What follows is a table of 6 crystals that contain sulfur, each given with its reflectance at 589 nm and refractive index at 193 nm. None of these figures was measured: they come from calculations with r2SCAN (shifted to the HSE03 gap), carried out in VASP.

\begin{tabular}{lrrr}
\hline
crystal & structure & reflectance at 589 nm (\%) & refractive index at 193 nm \\
\hline
CaAg2S2 & P-3m1 & 21.16 & 2.195 \\
In2S3 & Cc & 18.65 & 2.357 \\
GaIn3S6 & P1 & 18.75 & 2.437 \\
GaInS3 & Cc & 18.36 & 2.520 \\
Ga3InS6 & P1 & 18.52 & 2.629 \\
Ga2S3 & Cc & 18.19 & 2.744 \\
\hline
\end{tabular}

The highest refractive index at 193 nm in the table belongs to Ga2S3 (2.744), the lowest to CaAg2S2 (2.195). Where the refractive index at 193 nm is higher, the reflectance at 589 nm is generally lower. One departure from the rule concerns GaIn3S6 and In2S3. Although GaIn3S6 has the higher refractive index at 193 nm (2.437, compared with 2.357), its reflectance at 589 nm of 18.75 % is higher than the 18.65 % of In2S3.